## Point defects in crystals that contain tungsten: outward shift of the neighbours and gap between filled and empty levels

VASP 6.6.1 calculations with r2SCAN provided the outward shift of the neighbours and gap between filled and empty levels of the 9 point defects in crystals that contain tungsten in the table.

| crystal | crystal structure | defect | mean outward shift of neighbours (Å) | gap between filled and empty levels (eV) |
|---|---|---|---|---|
| Ba2SrWO6 | R-3 | W-on-Ba antisite, cell of 30 atoms | -0.25 | 0.6 |
| W2MoSi6 | C222 | W vacancy, cell of 35 atoms | -0.08 | 0.0 |
| Ba2ZnWO6 | Fm-3m | W-on-Zn antisite, cell of 40 atoms | -0.06 | 0.0 |
| WMoO6 | P4mm | Mo-on-W antisite, cell of 32 atoms | -0.01 | 0.4 |
| CaWO4 | I4_1/a | O vacancy, cell of 23 atoms | 0.03 | 1.6 |
| NaLaW2O8 | I-4 | O vacancy (site 1 of 2), cell of 23 atoms | 0.04 | 1.7 |
| W2MoS6 | – | S-on-Mo antisite, sheet, cell of 36 atoms | 0.06 | 0.6 |
| HfWO5 | C2 | O vacancy (next to 2 W), cell of 27 atoms | 0.29 | 0.4 |
| MnWO4 | P2/c | W vacancy, cell of 23 atoms | 0.30 | 0.4 |

For these crystals, the gap between filled and empty levels and the outward shift of the neighbours appear unrelated.